The following table reports calculated surface energy and mean nearest-neighbour distance for 9 films that contain oxygen. The calculations were made with SevenNet-0, and SevenNet was used throughout.

```
crystal           crystal structure    film  surface energy (J/m²)  mean nearest-neighbour distance (Å)
InCuO2(11-20)                  P3m1   5.2 Å                    0.4                               1.9762
TiNbO4(010)                    Cmmm   6.8 Å                    0.5                               1.9171
YTaO4(010)                     P2/c   5.4 Å                    0.6                               1.9584
Ta2O5(010)                     Pmmn   6.6 Å                    0.6                               1.9390
SiGeO4(010)                    Cmmm   6.1 Å                    0.7                               1.7902
Zn2CdO3(010)                   Imm2  20.4 Å                    0.8                               2.0143
ZrO2(100)                  P4_2/nmc  10.8 Å                    0.9                               2.0642
Sr2HfSnO6(100)                 I4/m  11.4 Å                    1.1                               2.1376
Mg2ZnCdO4(11-20)               R-3m   7.7 Å                    1.5                               2.0959
```

As a rule, the mean nearest-neighbour distance and the surface energy rise together in this table, although individual crystals may depart from this. An exception is found in InCuO2(11-20) and SiGeO4(010). The mean nearest-neighbour distance of InCuO2(11-20) is larger (1.9762 Å against 1.7902 Å), but its surface energy, at 0.4 J/m², is lower than that of SiGeO4(010), at 0.7 J/m². The highest surface energy in the table belongs to Mg2ZnCdO4(11-20) (1.5 J/m²). The lowest is that of InCuO2(11-20) (0.4 J/m²).